All 19 crystals that contain hafnium in the table were run through SevenNet 0.13.0 with SevenNet-l3i5 to obtain their shear modulus, Poisson's ratio, volume per atom and elastic constant C11.

```
crystal,shear modulus (GPa),Poisson's ratio,volume per atom (Å³),C11 (GPa)
HfTiGaCuO6 (R3),35,0.39,10.99,268
ZrHfPb2O6 (P4/mmm),78,0.29,14.63,257
HfZnF6 (Fm-3m),30,0.35,16.67,171
HfN (rock salt),118,0.30,11.67,488
Ca3Hf4SnO12 (Im-3),83,0.29,13.32,287
Mg2ZrHfO6 (P4/mmm),66,0.32,13.81,245
Hf3Mo3Sn2 (R32),46,0.36,18.91,201
HfTiCN (P4/mmm),165,0.24,11.24,449
HfTa2C3 (I4/mmm),163,0.26,11.67,495
BaSr2Hf3O9 (P4/mmm),97,0.25,14.41,328
HfNb2C3 (P-3m1),166,0.25,11.79,478
MgHfAs2 (I-42d),10,0.41,28.05,63
ZrHfWN3 (P3m1),71,0.39,11.47,416
HfTiN2 (P-6m2),128,0.30,10.63,468
HfNbC2 (P-3m1),138,0.27,12.57,457
ZrHfCN (P4/mmm),148,0.26,12.42,447
HfC (rock salt),173,0.21,12.57,502
SrHfO3 (cubic perovskite),97,0.25,14.20,339
HfNiGe (half-Heusler),37,0.37,17.02,197
```

Set side by side, elastic constant C11 and shear modulus mostly move in the same direction, a higher elastic constant C11 going with a higher shear modulus. Compared with HfTiCN, HfN has a higher elastic constant C11, 488 GPa against 449 GPa, and nevertheless a lower shear modulus, 118 GPa against 165 GPa. Also off the trend are HfTiGaCuO6 and Mg2ZrHfO6. The elastic constant C11 of HfTiGaCuO6 is higher (268 GPa against 245 GPa), while its shear modulus is lower than that of Mg2ZrHfO6 (35 GPa against 66 GPa). Of all entries, HfC comes out with the highest shear modulus (173 GPa) and MgHfAs2 with the lowest shear modulus (10 GPa).